# Films with (001) faces: calculated minimum direct gap and ionisation energy

The table below lists the minimum direct gap and ionisation energy of 12 films with (001) faces, all calculated with LDA in Quantum ESPRESSO. The crystal structures used here had been relaxed beforehand with another method, PBE.

| crystal | crystal structure | film | minimum direct gap (eV) | ionisation energy (eV) |
|---|---|---|---|---|
| YN(001) | rock salt | 4.9 Å | 0.6 | 3.27 |
| PbSe(001) | rock salt | 18.6 Å | 0.8 | 4.84 |
| PbTe(001) | rock salt | 13.1 Å | 1.0 | 4.94 |
| Ta3N5(001) | Cmcm | 20.7 Å | 1.3 | 5.17 |
| Si4Ge(001) | C2/m | 8.3 Å, H-capped | 1.5 | 5.17 |
| K3Ag2F5(001) | – | 14 Å, Ag at the surface | 2.4 | 6.55 |
| ZrO2(001) | – | 14 Å, O at the surface | 3.2 | 6.28 |
| SiO2(001) | P4_12_12 | 7.1 Å | 3.5 | 8.37 |
| Rb2K3F5(001) | – | 14 Å, Rb at the surface | 5.0 | 5.81 |
| Li2CO3(001) | C2/c | 8.7 Å | 5.2 | 6.34 |
| KF(001) | – | 14 Å, K at the surface | 5.3 | 6.37 |
| CO2(001) | P4_12_12 | 16.9 Å | 5.7 | 9.45 |

Broadly speaking, the crystals with a higher ionisation energy are also those with a larger minimum direct gap, though the link is a tendency rather than a rule. K3Ag2F5(001) and Rb2K3F5(001) go against this tendency. K3Ag2F5(001) has the higher ionisation energy (6.55 eV against 5.81 eV), yet its minimum direct gap is smaller: 2.4 eV against 5.0 eV. The 4 crystals that contain oxygen have a mean minimum direct gap of 4.4 eV, while the others average 2.2 eV. Compare ZrO2(001) and KF(001). Their ionisation energy is almost equal (6.28 eV and 6.37 eV), while the minimum direct gap is 3.2 eV for the first and 5.3 eV for the second.